The densities of states near the Fermi level of crystals that contain tungsten

The following table lists 13 crystals that contain tungsten together with their densities of states near the Fermi level, values that were obtained from LDA calculations carried out in SIESTA 5.4.2. The calculations start from crystal structures that had already been relaxed with r2SCAN. The column of mean atomic masses stands apart from the rest, as these values follow from the formula rather than from the calculations.

\begin{tabular}{lrrr}
\hline
crystal & structure & DOS within 0.2 eV of the Fermi level (states/eV per atom) & mean atomic mass (u) \\
\hline
TaW7 & C2/m & 0.398 & 183.5 \\
W3Mo2N5 & Cm & 0.523 & 81.3 \\
WSiGe & Cm & 0.160 & 94.9 \\
TiTaAl5W & P4/mmm & 0.553 & 68.4 \\
Ti2TaW3 & P3m1 & 1.092 & 138.0 \\
TaWMoC2 & R3m & 0.526 & 97.0 \\
Nb3W2 & Fmmm & 0.805 & 129.3 \\
Ti2W3N5 & P-6m2 & 0.313 & 71.7 \\
TaWSi2Ge2 & Amm2 & 0.258 & 94.4 \\
VWCN & P3m1 & 0.552 & 65.2 \\
ReW7 & C2/m & 0.610 & 184.1 \\
Cr3W2N5 & P-6m2 & 0.774 & 59.4 \\
W2Mo3N5 & P-6m2 & 0.591 & 72.6 \\
\hline
\end{tabular}

The highest density of states near the Fermi level in the table is found for Ti2TaW3, namely 1.092 states/eV per atom, and the lowest for WSiGe, namely 0.160 states/eV per atom. No clear relation between the mean atomic mass and the density of states near the Fermi level emerges from these results.